Calculations with r2SCAN in GPAW provide the formation energies of 11 crystals of space group P2/m that contain nitrogen, which are set out in the table below. The column of mean atomic masses stands apart from the rest, as these values follow from the formula rather than from the calculations.

| crystal | mean atomic mass (u) | formation energy (eV/atom) |
|---|---|---|
| Hf3CN2 | 95.92 | −1.70 |
| TiNbN2 | 42.20 | −1.54 |
| ZrHf5N6 | 88.98 | −1.90 |
| ZrHfTi6N8 | 41.81 | −1.89 |
| Hf3Ti5N8 | 55.43 | −1.89 |
| HfTaNb2N4 | 75.16 | −1.29 |
| Y6ScBN8 | 43.83 | −1.40 |
| ZrHfRu2N4 | 65.99 | −0.89 |
| SrCaN | 47.24 | −0.76 |
| HfTiTaNbN4 | 69.53 | −1.49 |
| Zr2HfN2 | 77.79 | −1.62 |

No clear relation between the mean atomic mass and the formation energy emerges from these results.